### Results for crystals that contain germanium: elastic constant C33 and elastic constant C12

Using VASP and PBEsol, we obtained the elastic constant C33 and elastic constant C12 of 11 crystals that contain germanium, listed in the table that follows.

```
crystal             C33 (GPa)  C12 (GPa)
TiVGe (P4/nmm)            335     196.55
Co3NiSi3Ge (R3)           364     145.71
Si3Ge3N8 (R3)             468     144.85
Si2GeC (P-4m2)            223     134.01
ZnGeN2 (P3m1)             339     118.20
Mg4SiGeO8 (P3m1)          333      76.50
HfSiGeSnO8 (I-4m2)        439      75.19
Si11Ge (P3m1)             208      53.60
SiGe5 (P-3m1)             159      38.83
Ge2SnTe3 (P3m1)            53      18.34
CsGeCl3 (R3m)              22       5.61
```

Broadly, where the elastic constant C33 is higher, the elastic constant C12 is higher too. One exception is given by HfSiGeSnO8 and TiVGe: the elastic constant C33 is higher for HfSiGeSnO8 (439 GPa) than for TiVGe (335 GPa), while the elastic constant C12 is lower for HfSiGeSnO8 (75.19 GPa) than for TiVGe (196.55 GPa). TiVGe (335 GPa) and ZnGeN2 (339 GPa) match closely in elastic constant C33. Their elastic constant C12, however, is 196.55 GPa and 118.20 GPa, respectively. Si3Ge3N8 has the highest elastic constant C33 in the table, at 468 GPa, and CsGeCl3 has the lowest elastic constant C33, at 22 GPa.